Calculated values (HSEsol, VASP 6.6.1) of the band gaps are tabulated for 13 crystals that contain silicon. The crystal structures had been relaxed beforehand with LDA. The mean atomic mass is not a calculated result. It follows from the formula.

\begin{tabular}{lrrr}
\hline
crystal & structure & band gap (eV) & mean atomic mass (u) \\
\hline
Si2Ge9Sn & Cm & 0.7 & 69.05 \\
Si7PbC8 & P3m1 & 0.8 & 31.24 \\
Si3Ge4Sn & P-43m & 0.8 & 61.69 \\
Si3Ge & P3m1 & 0.8 & 39.22 \\
SiGe3 & R3m & 0.9 & 61.49 \\
TiSi3Ge4 & P-43m & 1.1 & 52.83 \\
SiPbO3 & cubic perovskite & 3.1 & 56.66 \\
ZrHfIn4Si2O14 & Cm & 4.6 & 45.87 \\
In2Si2O7 & C2/m & 4.9 & 36.16 \\
ScInSi2O7 & C2 & 5.5 & 29.81 \\
TaAlSi2O8 & I-4m2 & 5.6 & 32.67 \\
SiGeO4 & P2\_1 & 6.0 & 27.45 \\
Sc2Si2O7 & C2/m & 6.5 & 23.46 \\
\hline
\end{tabular}

A tendency is seen for the mean atomic mass to be lower in crystals whose band gap is larger. Against the tendency, the mean atomic mass of SiPbO3 is higher than that of Si7PbC8 (56.66 u against 31.24 u), although SiPbO3 has the larger band gap (3.1 eV against 0.8 eV). The band gap of Sc2Si2O7, 6.5 eV, is the largest band gap in the table. At the other end stands Si2Ge9Sn with 0.7 eV.